Calculated change in volume per atom and distance to the site's neighbours of point defects in crystals that contain tin

We report calculated change in volume per atom and distance to the site's neighbours for 11 point defects in crystals that contain tin. Calculations used PBEsol in CP2K 2026.2.

```
crystal      crystal structure                      defect  change in volume (%)  mean distance to neighbours (Å)
SnTe                 rock salt                      3.7% S                  -0.7                            3.031
Cu3Au3Sn5Bi               P3m1                    16.7% Ag                   0.0                            2.884
Ge5SnTe4Se2                 Cm                       20% C                  -4.9                            2.882
AuSn                 NiAs type                      25% Ga                   1.5                            2.868
Pd3Sn               Cu3Au type  Sb-doped, cell of 32 atoms                  -0.1                            2.836
AgSnSe2                   R-3m  Ga-doped, cell of 28 atoms                  -1.9                            2.733
Si3Sn                     P2/m                     8.33% P                  -0.5                            2.501
SnS2                     Fd-3m                      25% Au                  -3.5                            2.490
Si2Ge3Sn                  P3m1   B-doped, cell of 36 atoms                  -2.7                            2.176
Cd2SnO4                   Imma  In-doped, cell of 28 atoms                   0.3                            2.151
Si5SnC6                   P3m1                      20% Ga                   3.0                            2.027
```

The change in volume per atom of Si5SnC6 with 20% Ga, 3.0 %, is the maximum of the set. The minimum, -4.9 %, belongs to Ge5SnTe4Se2 with 20% C. Within this table, change in volume per atom does not follow distance to the site's neighbours in any evident way. Despite similar distance to the site's neighbours (2.882 Å for Ge5SnTe4Se2 with 20% C, 2.868 Å for AuSn with 25% Ga), the change in volume per atom differs markedly: -4.9 % against 1.5 %.